The effective hole mass and band gap of crystals that contain oxygen, calculated

For 12 crystals that contain oxygen, the table shows effective hole mass and band gap. These are results of r2SCAN calculations run in VASP. Mean atomic mass is not a calculated result. It follows from the formula.

```
crystal           structure  mean atomic mass (u)  hole mass (mₑ)  band gap (eV)
YGaO3      cubic perovskite                    41           0.819           3.30
Pb2CBr2O3            P4/mbm                    79           0.869           3.24
LaLu2YO6             P4/mmm                    67           0.888           1.48
CaZrO3                 Cmcm                    36           1.045           4.15
NaPCO                   R3m                    20           1.238           2.80
AlBiO3                P-3m1                    57           1.372           1.91
TiO2                   Pbcn                    27           1.508           3.01
HfSi3O8                P3m1                    33           1.627           5.05
LaTaO4                 P2/c                    64           1.889           4.40
CaNi2O4              I4_1/a                    32           2.084           0.82
ZrSiO4                 Pmmm                    31           2.418           1.95
HfGeO4                I-4m2                    53           3.402           3.59
```

No clear pattern links the mean atomic mass to the band gap among these crystals. Of the crystals listed, HfSi3O8 has the largest band gap (5.05 eV). The smallest belongs to CaNi2O4 (0.82 eV). The band gap hardly differs between YGaO3 and Pb2CBr2O3, 3.30 eV and 3.24 eV. Their mean atomic mass does: 41 u and 79 u.